**Computed volume per atom and density of selected crystals of four elements**

The table below lists the volume per atom and density of 7 crystals of four elements, calculated with PBEsol in VASP 6.6.1. The mean atomic mass follows from the formula, so it is not a calculated result.

| crystal | structure | volume per atom (Å³) | mean atomic mass (u) | density (g/cm³) |
|---|---|---|---|---|
| Mg2CdAsP | Pmm2 | 20.326 | 53.4 | 4.36 |
| Sc2MnAlC | P4/mmm | 14.905 | 36.8 | 4.10 |
| Sr2ZrNbO6 | P4/mmm | 13.549 | 45.5 | 5.58 |
| Mg4ZrTiO8 | C2/m | 11.240 | 26.0 | 3.84 |
| Sc6AlInN8 | P2 | 11.050 | 32.7 | 4.92 |
| TaNb5C3N3 | P-62m | 10.694 | 60.3 | 9.36 |
| ZrNb2GeO8 | Pmm2 | 10.641 | 39.8 | 6.21 |

Where the density is higher, the mean atomic mass is mostly higher as well. Not every pair follows the pattern. For ZrNb2GeO8 and Mg2CdAsP, the densities are 6.21 g/cm³ and 4.36 g/cm³, so ZrNb2GeO8 has the higher density, yet the mean atomic masses are 39.8 u and 53.4 u, and the mean atomic mass of ZrNb2GeO8 is the lower one. The lower density of Mg2CdAsP compared with ZrNb2GeO8 comes from its volume per atom, 20.326 Å³ against 10.641 Å³. This outweighs the heavier atoms of Mg2CdAsP, since density is simply mean atomic mass over volume per atom.